For 9 crystals of space group Imma that contain selenium we calculated the formation energies with PBE in CP2K, and the table collects those values. The mean atomic mass column is just worked out from the formula of each crystal.

| crystal | mean atomic mass (u) | formation energy (eV/atom) |
|---|---|---|
| TiSnSe4 | 80 | -0.69 |
| KTeSeO6 | 38 | -0.71 |
| CsTeSeO6 | 48 | -0.72 |
| RbTeSeO6 | 43 | -0.72 |
| ZrTiSe4 | 76 | -1.25 |
| SrSnSe2 | 91 | -1.20 |
| HfTiSe4 | 90 | -1.26 |
| PtSnSe4 | 105 | -0.37 |
| TiMoSe4 | 77 | -0.72 |

The formation energy spans from -1.26 eV/atom for HfTiSe4 up to -0.37 eV/atom for PtSnSe4. If you try to match formation energy against mean atomic mass, nothing systematic comes out here.